### Computed formation energies of crystals of space group Cmmm

For 9 crystals of space group Cmmm, the table gives the formation energies that GPAW yields at the PBEsol level. The column for mean atomic mass follows directly from each formula and involves no calculation of the crystal.

```
crystal,formation energy (eV/atom),mean atomic mass (u)
AlCoNi4Si4,-0.473,43.30
Al8Ni6CuAg,-0.531,46.21
Sn3PbO8,-1.544,57.61
W2MoS8O,-0.113,61.34
YCoNi4,-0.271,63.77
Ga4Ni3Pt,-0.438,81.26
ZrHfSe4,-1.182,97.60
GaIn2,0.025,99.79
Mg2GaTlI8,-0.847,111.49
```

Across the table, the formation energy gives no clear guide to the mean atomic mass.